The following values are calculated, not measured: elastic constant C44 and shear modulus for 13 crystals that contain germanium, obtained with MACE-MPA-0 in MACE.

| crystal | structure | C44 (GPa) | shear modulus (GPa) |
|---|---|---|---|
| Mn3Fe3GeSn | P-6m2 | 43.34 | 49 |
| GeSb7 | R3m | 5.05 | 10 |
| Ti2V2SiGe | P4mm | 91.84 | 70 |
| GeSe | rock salt | 18.46 | 33 |
| TiCd2GeO6 | R3 | 28.65 | 46 |
| Co3W3SiGe2 | P-6 | 127.42 | 89 |
| MgGeAs2 | I-42d | 29.20 | 20 |
| LaTaSiGeO8 | I-4m2 | 21.14 | 46 |
| TiWSi2Ge2 | P4mm | 101.13 | 99 |
| Si6GeSn | R3m | 34.86 | 38 |
| BaCu2GeO4 | P-3m1 | 7.06 | 10 |
| Ge2Sn5Pb3 | R3m | 7.99 | 9 |
| Ga2Ge2O7 | Fd-3m | 12.23 | 45 |

On the whole, the shear modulus follows the elastic constant C44: where the elastic constant C44 is higher, the shear modulus is usually higher too. Compare MgGeAs2 with Ga2Ge2O7. The elastic constant C44 is 29.20 GPa for MgGeAs2 and 12.23 GPa for Ga2Ge2O7, so it is higher for MgGeAs2, yet the shear modulus of MgGeAs2, 20 GPa, is lower than the 45 GPa of Ga2Ge2O7. At the upper end of the elastic constant C44 values is Co3W3SiGe2 with 127.42 GPa. At the lower end is GeSb7 with 5.05 GPa.